Poisson's ratio, volume per atom and bulk modulus of crystals of space group P3m1

The Poisson's ratio, volume per atom and bulk modulus tabulated here were calculated for 17 crystals of space group P3m1. The calculations used PET-OMat-S and were run in UPET 0.3.1.

\begin{tabular}{lrrr}
\hline
crystal & Poisson's ratio & volume per atom (Å³) & bulk modulus (GPa) \\
\hline
Co2NiRh & 0.2825 & 11.85 & 193.28 \\
TiTaVC3 & 0.2249 & 10.17 & 275.12 \\
ZrHfTiN3 & 0.2538 & 11.18 & 243.42 \\
Cd3TeS2 & 0.3579 & 29.33 & 44.80 \\
VW3N4 & 0.4061 & 11.64 & 279.85 \\
CrFeCN & 0.4324 & 9.52 & 200.71 \\
SrMg2AsP & 0.2039 & 24.48 & 50.12 \\
CoRh & 0.2717 & 12.71 & 205.47 \\
Al5GaAs3P3 & 0.2524 & 22.18 & 72.47 \\
Ti2CrSiC4 & 0.3292 & 11.93 & 169.38 \\
ScAgS2 & 0.3589 & 21.14 & 68.27 \\
ZnHgS2 & 0.3211 & 23.42 & 57.84 \\
TaNbMo2C2 & 0.3014 & 13.34 & 241.34 \\
In2Ni2Bi & 0.4307 & 19.92 & 71.24 \\
Al2InBi3 & 0.2850 & 35.76 & 34.91 \\
CdCu3O4 & 0.4649 & 12.81 & 116.01 \\
Ti2AlW2C3 & 0.2320 & 12.05 & 209.31 \\
\hline
\end{tabular}

The highest bulk modulus in the table belongs to VW3N4 (279.85 GPa). The lowest bulk modulus belongs to Al2InBi3 (34.91 GPa). On balance, a higher bulk modulus goes with a smaller volume per atom in this set. An exception is TaNbMo2C2 compared with Co2NiRh: although the bulk modulus of TaNbMo2C2 is higher (241.34 GPa against 193.28 GPa), its volume per atom is larger (13.34 Å³ against 11.85 Å³). Likewise, VW3N4 has a higher bulk modulus than CrFeCN (279.85 GPa and 200.71 GPa respectively), whereas its volume per atom, at 11.64 Å³, is larger than that of CrFeCN, at 9.52 Å³. If the table is divided according to whether the crystals contain nitrogen, the 3 that do have a mean bulk modulus of 241.33 GPa and the rest 129.25 GPa.